# Films that contain silicon: work function and density of states near the Fermi level

The table below holds calculated values of work function and density of states near the Fermi level for 11 films that contain silicon. All of them come from r2SCAN runs in GPAW. A relaxation with PBEsol provides the crystal structures used here.

```
crystal         crystal structure                     film  work function (eV)  DOS within 0.2 eV of the Fermi level (states/eV per atom)
Ta2Si(100)                 I4/mcm                    9.2 Å                 3.8                                                       0.78
Ba3Al2Si2(010)               Immm                   10.0 Å                 2.8                                                       0.63
Pt2SiGe(010)               P2_1/m                    3.6 Å                 5.0                                                       0.57
WSiGe(100)                   Ibam                   12.0 Å                 4.5                                                       0.56
IrSi2(111)                      –  10 Å, Si at the surface                 5.2                                                       0.55
ZrTiSi2(100)               Pmn2_1                    7.4 Å                 3.7                                                       0.54
ZrTaSi4(110)                    –   7 Å, Ta at the surface                 3.8                                                       0.52
W2MoSi5Ge(010)                 Cm                    9.1 Å                 4.3                                                       0.48
HfTiSi4(001)                    –   8 Å, Hf at the surface                 3.6                                                       0.48
WSi2(001)                  I4/mmm                   15.7 Å                 4.6                                                       0.26
Si2GeC(11-20)                 R3m                    8.8 Å                 4.8                                                       0.21
```

IrSi2(111) has the largest work function in the table, 5.2 eV, and Ba3Al2Si2(010) the smallest, 2.8 eV. Across these crystals, the work function does not follow the density of states near the Fermi level in any clear way. IrSi2(111) and ZrTiSi2(100) match closely in density of states near the Fermi level, 0.55 states/eV per atom against 0.54 states/eV per atom, but not in work function, 5.2 eV against 3.7 eV. Crystals that contain germanium (4 of them) reach a mean work function of 4.7 eV, against 3.9 eV for the rest.